**Crystals that contain chlorine: band gaps**

Given below are band gaps of 7 crystals that contain chlorine, as calculated with PBE0@PBE using GPAW. A separate PBE relaxation preceded these calculations. Mean atomic masses are taken from the formulas, not from the calculations.

```json
[
  {"crystal": "YClO (P4/nmm)", "mean atomic mass (u)": 47, "band gap (eV)": 7.46},
  {"crystal": "NaCl (rock salt)", "mean atomic mass (u)": 29, "band gap (eV)": 7.07},
  {"crystal": "Y2BrClO2 (P4mm)", "mean atomic mass (u)": 54, "band gap (eV)": 6.88},
  {"crystal": "Rb2TeCl6 (Fm-3m)", "mean atomic mass (u)": 57, "band gap (eV)": 4.13},
  {"crystal": "LiAgCl2 (P4/mmm)", "mean atomic mass (u)": 46, "band gap (eV)": 3.62},
  {"crystal": "Na2Pb2I3Cl3 (P-4m2)", "mean atomic mass (u)": 95, "band gap (eV)": 3.43},
  {"crystal": "InTlBrCl (P4mm)", "mean atomic mass (u)": 109, "band gap (eV)": 3.02}
]
```

At 7.46 eV, the band gap of YClO is the largest in the table. The smallest is that of InTlBrCl, at 3.02 eV. A tendency is seen: as the band gap rises, the mean atomic mass mostly falls. Against this trend, the mean atomic mass of Y2BrClO2 (54 u) is higher than that of LiAgCl2 (46 u), even though the band gap of Y2BrClO2 (6.88 eV) is larger than that of LiAgCl2 (3.62 eV).